PET-OMat-S calculations in UPET supply the formation energy, mean nearest-neighbour distance and elastic constant C13 for the 9 crystals of space group P3m1 that contain nickel of this table.

| crystal | formation energy (eV/atom) | mean nearest-neighbour distance (Å) | C13 (GPa) |
|---|---|---|---|
| CoNi2PtSi2 | −0.484 | 2.38 | 148 |
| Fe3Ni2Rh | 0.007 | 2.46 | 89 |
| Ti2Al9Ni2Cu2 | −0.285 | 2.50 | 67 |
| NiIrRu | 0.071 | 2.60 | 137 |
| Ta3NbNi8 | −0.221 | 2.50 | 154 |
| FeCo4Ni3 | 0.017 | 2.46 | 73 |
| CoNi3SiGe | −0.340 | 2.34 | 105 |
| NiIrRu2 | 0.028 | 2.59 | 163 |
| Co4NiRh | 0.055 | 2.49 | 83 |

Of the crystals listed, NiIrRu has the highest formation energy, at 0.071 eV/atom, and CoNi2PtSi2 the lowest, at −0.484 eV/atom. The formation energy and the mean nearest-neighbour distance mostly rise together across the table. Compared with Ti2Al9Ni2Cu2, FeCo4Ni3 has the higher formation energy (0.017 eV/atom against −0.285 eV/atom) and still the smaller mean nearest-neighbour distance (2.46 Å against 2.50 Å).